### Crystals of space group F-43m that contain gold: Fermi velocity and volume per atom

This table holds calculated values of the Fermi velocity and volume per atom for 11 crystals of space group F-43m that contain gold. The calculations were done in GPAW 26.7.0 at the r2SCAN level. The mean atomic mass is simply worked out from the formula, so it is not a result of the calculations.

| crystal | mean atomic mass (u) | mean Fermi velocity (×10⁵ m/s) | volume per atom (Å³) |
|---|---|---|---|
| LuYAuOs | 162.77 | 6.975 | 20.47 |
| InAuPdSb | 134.99 | 5.603 | 20.46 |
| InAuPdSn | 134.23 | 7.633 | 20.07 |
| LiCdAuSn | 108.76 | 10.884 | 19.21 |
| Mg2AuGe | 79.55 | 8.369 | 18.60 |
| Ag2AuGe | 121.34 | 10.246 | 17.71 |
| Li2AuSn | 82.39 | 10.854 | 17.12 |
| Li2InAu | 81.42 | 11.056 | 17.11 |
| LiMgAuPd | 83.66 | 8.833 | 16.01 |
| Li2AuGe | 70.87 | 9.970 | 14.87 |
| Li2GaAu | 70.14 | 10.855 | 14.84 |

The largest volume per atom in the table belongs to LuYAuOs (20.47 Å³). The smallest volume per atom belongs to Li2GaAu (14.84 Å³). There is a general tendency for the volume per atom to be larger in crystals whose mean atomic mass is higher.

Compare LiMgAuPd with Mg2AuGe. Although the mean atomic mass of LiMgAuPd (83.66 u) is higher than that of Mg2AuGe (79.55 u), the volume per atom of LiMgAuPd (16.01 Å³) is smaller than that of Mg2AuGe (18.60 Å³). The 6 crystals that contain lithium have a mean volume per atom of 16.53 Å³, while the others have a mean of 19.46 Å³.